Substitution energy and change in volume per atom of tin-doped crystals that contain titanium

For 16 tin-doped crystals that contain titanium the table gives substitution energy and change in volume per atom. The numbers were calculated with PBEsol, run in the unnamed code.

```
crystal       crystal structure                      defect  substitution energy (eV)  change in volume (%)
Hf2Ti5N7                   C2/m  Sn-doped, cell of 28 atoms                     6.561                  2.54
TiAl2O5                    Cmcm  Sn-doped, cell of 48 atoms                     5.488                  2.51
Ti2NbN3                  I4/mmm  Sn-doped, cell of 30 atoms                     5.191                  1.57
TiS                   NiAs type  Sn-doped, cell of 36 atoms                     5.008                  3.31
La2TiBiO6                    R3  Sn-doped, cell of 40 atoms                     4.577                  1.26
La2Ti2O7                  Fd-3m  Sn-doped, cell of 44 atoms                     4.111                  1.22
TiSe                  NiAs type  Sn-doped, cell of 36 atoms                     4.002                  3.46
Ti5Se4                     I4/m  Sn-doped, cell of 27 atoms                     3.036                  2.61
TiPt3                Cu3Au type  Sn-doped, cell of 32 atoms                     1.925                  1.21
TiSi                       Pnma  Sn-doped, cell of 32 atoms                     1.911                  2.23
Sr2Ti2Sb2OF2             I4/mmm  Sn-doped, cell of 36 atoms                     0.775                  0.29
TiAlCu2                 Heusler  Sn-doped, cell of 32 atoms                     0.753                  1.50
PbTiO3                     P4mm  Sn-doped, cell of 40 atoms                     0.094                  1.17
TiNb2Mo4                   Fmm2  Sn-doped, cell of 28 atoms                    -0.214                  0.71
Ti2GaC                 P6_3/mmc  Sn-doped, cell of 32 atoms                    -0.290                  1.10
Ti                       P6/mmm  Sn-doped, cell of 36 atoms                    -1.150                  0.40
```

Sort by substitution energy and the change in volume per atom mostly climbs along, though a few crystals step out of line. Take Sn-doped TiAl2O5 and Sn-doped TiSe: the substitution energy is higher for Sn-doped TiAl2O5 (5.488 eV against 4.002 eV), but the change in volume per atom is smaller (2.51 % against 3.46 %).

All defects here are neutral. Their energies are for atoms exchanged with the pure elements.